What follows is a table of 9 crystals of space group Fm-3m together with their effective electron mass, density and lattice parameter a. The values are not measured but calculated, using r2SCAN+SOC as implemented in the unnamed code. Unlike the other columns, the mean atomic mass requires no calculation of this kind, since it is fixed by the formula alone.

| crystal | mean atomic mass (u) | electron mass (mₑ) | density (g/cm³) | a (Å) |
|---|---|---|---|---|
| TiSnPb2O6 | 67.70 | 0.310 | 8.8 | 8.009 |
| KHf2BiO6 | 70.11 | 0.346 | 8.4 | 8.217 |
| Ba2ZrSnO6 | 58.06 | 0.457 | 6.7 | 8.331 |
| Sr2LiReO6 | 46.44 | 1.023 | 6.4 | 7.847 |
| KZr2BiO6 | 52.65 | 0.349 | 6.2 | 8.279 |
| Ba2CaTeO6 | 53.83 | 0.480 | 6.0 | 8.410 |
| Cs2PtF6 | 63.88 | 2.726 | 5.2 | 9.037 |
| Cs2PtCl6 | 74.84 | 0.948 | 4.0 | 10.340 |
| Cs2SnCl6 | 66.36 | 0.611 | 3.4 | 10.482 |

The largest effective electron mass in the table belongs to Cs2PtF6 and the smallest to TiSnPb2O6, the two values being 2.726 mₑ and 0.310 mₑ. A tendency can be seen between the two properties, in that a higher density usually comes with a smaller effective electron mass. A departure from this tendency is seen for Sr2LiReO6 and Ba2CaTeO6. Of the two, Sr2LiReO6 has the higher density, 6.4 g/cm³ compared with 6.0 g/cm³, whereas its effective electron mass, 1.023 mₑ, is larger than the 0.480 mₑ of Ba2CaTeO6. Among the 6 crystals that contain oxygen, the effective electron mass is 0.494 mₑ on average, while the remaining crystals give a mean of 1.428 mₑ.

It should be kept in mind that such calculations say nothing about whether every one of these crystals can be made. Some exist only on paper.